Fermi velocity and density of states near the Fermi level of crystals of two elements

This table holds calculated Fermi velocity and density of states near the Fermi level for 7 crystals of two elements. The method was LDA+SOC, run in Elk 10.4.9. The geometries come from an earlier relaxation with PBEsol. The mean atomic mass is not a calculated result. It follows directly from the formula.

\begin{tabular}{lrrrr}
\hline
crystal & structure & mean Fermi velocity (×10⁵ m/s) & DOS within 0.2 eV of the Fermi level (states/eV per atom) & mean atomic mass (u) \\
\hline
RuSi2 & fluorite & 5.54 & 0.74 & 52.4 \\
AlGa & R-3m & 13.72 & 0.41 & 48.4 \\
AlCo & CsCl type & 2.98 & 0.41 & 43.0 \\
MoP & WC type & 6.26 & 0.39 & 63.5 \\
HfN & rock salt & 10.83 & 0.30 & 96.2 \\
ZnAg & P4/mmm & 14.34 & 0.24 & 86.6 \\
LaSb & rock salt & 4.45 & 0.16 & 130.3 \\
\hline
\end{tabular}

Of all the crystals here, ZnAg has the highest Fermi velocity: 14.34 ×10⁵ m/s. At the other end sits AlCo, with 2.98 ×10⁵ m/s. Sorting by density of states near the Fermi level does not sort by Fermi velocity. In this set they seem unrelated.